Point defects in crystals that contain indium: change in volume per atom and distance to the site's neighbours

This table collects the calculated change in volume per atom and distance to the site's neighbours of 10 point defects in crystals that contain indium. All values come from MACE-MPA-0 calculations carried out in MACE 0.3.16.

```
crystal     crystal structure                      defect  change in volume (%)  mean distance to neighbours (Å)
Al2GaInSb4               P222                    16.7% Cd                  −0.3                           3.0554
ThInNi                  P-62m                    11.1% Pt                   1.0                           3.0170
AlIn2As3                I-4m2                    16.7% Te                   4.2                           2.8102
InP                 rock salt  Sn-doped, cell of 32 atoms                   0.0                           2.7240
InS                      Pnnm  Sb-doped, cell of 32 atoms                   1.1                           2.6767
InAlSb2                   R3m                    14.3% Si                  −0.2                           2.6701
AlGaInAs3                Pmm2  Hg-doped, cell of 24 atoms                   0.3                           2.6548
GaInAsP                   R3m                    14.3% Zn                  −1.8                           2.4356
Ga2InN3                 P-3m1  Pb-doped, cell of 24 atoms                   2.6                           2.4231
AlGaIn2O6               P-6m2                      25% Mg                  −1.6                           2.1612
```

At 4.2 %, the change in volume per atom of AlIn2As3 with 16.7% Te is the largest in the table. The change in volume per atom of GaInAsP with 14.3% Zn, at −1.8 %, is the smallest. No clear pattern links the change in volume per atom to the distance to the site's neighbours in these data.